Survey of gallium-doped crystals that contain oxygen with respect to gap between filled and empty levels, change in volume per atom and distance to the site's neighbours

The table below lists the gap between filled and empty levels, change in volume per atom and distance to the site's neighbours of 10 gallium-doped crystals that contain oxygen, calculated with r2SCAN+D3(BJ)-ATM in the unnamed code.

<table>
<tr><th>crystal</th><th>crystal structure</th><th>defect</th><th>gap between filled and empty levels (eV)</th><th>change in volume (%)</th><th>mean distance to neighbours (Å)</th></tr>
<tr><td>NbInO4</td><td>P2/c</td><td>Ga-doped, cell of 24 atoms</td><td>3.8</td><td>-3.110</td><td>2.0316</td></tr>
<tr><td>InAgO2</td><td>R-3m</td><td>Ga-doped, cell of 28 atoms</td><td>0.8</td><td>-2.928</td><td>2.0146</td></tr>
<tr><td>Ba2In2O5</td><td>Ima2</td><td>Ga-doped, cell of 36 atoms</td><td>1.5</td><td>-1.921</td><td>2.1298</td></tr>
<tr><td>CdSnO3</td><td>Pnma</td><td>Ga-doped, cell of 40 atoms</td><td>0.0</td><td>-1.205</td><td>2.0066</td></tr>
<tr><td>SrTiO3</td><td>cubic perovskite</td><td>Ga-doped, cell of 40 atoms</td><td>0.0</td><td>0.006</td><td>1.9723</td></tr>
<tr><td>ZnAg2SiO4</td><td>Pc</td><td>Ga-doped, cell of 32 atoms</td><td>0.0</td><td>0.618</td><td>1.8387</td></tr>
<tr><td>Al3InO6</td><td>R3</td><td>Ga-doped, cell of 40 atoms</td><td>4.4</td><td>0.636</td><td>1.9897</td></tr>
<tr><td>YAlO3</td><td>Pnma</td><td>Ga-doped, cell of 40 atoms</td><td>6.3</td><td>1.056</td><td>1.9611</td></tr>
<tr><td>ZnGeO3</td><td>R3c</td><td>Ga-doped, cell of 40 atoms</td><td>0.0</td><td>1.974</td><td>1.9380</td></tr>
<tr><td>In2Si2O7</td><td>Fd-3m</td><td>Ga-doped, cell of 44 atoms</td><td>0.0</td><td>2.063</td><td>1.9559</td></tr>
</table>

At the two ends of the range in change in volume per atom are Ga-doped NbInO4, with -3.110 %, and Ga-doped In2Si2O7, with 2.063 %. There is a general tendency for the change in volume per atom to be smaller in crystals with a larger distance to the site's neighbours. One departure from the trend concerns Ga-doped YAlO3 and Ga-doped ZnAg2SiO4. With a distance to the site's neighbours of 1.9611 Å, Ga-doped YAlO3 lies above Ga-doped ZnAg2SiO4 at 1.8387 Å, but its change in volume per atom, 1.056 %, is larger than that of Ga-doped ZnAg2SiO4, 0.618 %.